## Computed elastic constant C33 and volume per atom for a set of crystals of space group I-4

We start with 12 crystals of space group I-4. Their elastic constant C33 and volume per atom were calculated with PET-MAD-S 1.6 in UPET 0.3.1, and the table shows the results.

| crystal | C33 (GPa) | volume per atom (Å³) |
|---|---|---|
| TiSi5N8 | 296.18 | 10.059 |
| YScAg2H8 | 133.16 | 10.368 |
| YGaAg2H8 | 80.60 | 10.545 |
| MgGa2GeN4 | 261.23 | 11.523 |
| GaCu2BS4 | 133.35 | 16.263 |
| GaAg2BS4 | 87.69 | 18.826 |
| Hf2ZnGeP4 | 74.59 | 22.838 |
| Ag2HgGeS4 | 62.11 | 23.263 |
| ZnBeSn2As4 | 95.33 | 23.750 |
| LiAl2AgSe4 | 60.04 | 23.932 |
| CaAlGaSe4 | 22.85 | 26.910 |
| MgZnSnSe4 | 49.43 | 27.238 |

TiSi5N8 stands out with the highest elastic constant C33 in the table (296.18 GPa), while the lowest elastic constant C33 belongs to CaAlGaSe4 (22.85 GPa). As a rule, though not without exceptions, the crystals whose volume per atom is larger have a lower elastic constant C33. One exception is worth pointing out: MgGa2GeN4 has a larger volume per atom than YScAg2H8 (11.523 Å³ against 10.368 Å³), but its elastic constant C33 is higher, 261.23 GPa compared with 133.16 GPa. If we separate out the 3 crystals that contain selenium, their elastic constant C33 averages 44.11 GPa, against 136.03 GPa for the others.